# Crystals that contain oxygen: calculated minimum direct gaps

The table below lists the minimum direct gaps of 16 crystals that contain oxygen, calculated with HSE06@PBE in GPAW 26.7.0. Before these calculations, all structures were relaxed using LDA. Mean atomic masses were derived from the formulas, not obtained from the calculations.

```
crystal     structure  minimum direct gap (eV)  mean atomic mass (u)
Li2SiO3        Cmc2_1                      7.7                 14.99
Li2SO3             Cc                      6.4                 15.66
SiO2           P6_222                      7.8                 20.03
Si3GeO8           R3m                      6.8                 23.74
LiAsO3            R-3                      5.8                 25.97
ZrO2         fluorite                      5.8                 41.07
Li2TaSbO6          R3                      5.5                 41.26
Na2TaNbO6      P4/mmm                      4.0                 41.58
Sr3Mo2O9         R-3c                      4.7                 42.77
LiTaNbAgO6         R3                      4.0                 48.47
WTeO6            P4mm                      3.2                 50.93
NaZrNbPbO6      F-43m                      4.5                 51.03
In2Cd3SiO8         Cm                      1.6                 51.64
W3MoO12          I4mm                      2.0                 52.47
Ta3SbO10         Pmm2                      3.8                 58.90
HfO2           Pca2_1                      6.6                 70.16
```

Minimum direct gap ranges from 1.6 eV for In2Cd3SiO8 up to 7.8 eV for SiO2. By and large, minimum direct gap decreases as mean atomic mass increases across these crystals. Compare HfO2 with Na2TaNbO6. The mean atomic mass of HfO2 is higher (70.16 u against 41.58 u), yet its minimum direct gap (6.6 eV) is larger than that of Na2TaNbO6 (4.0 eV).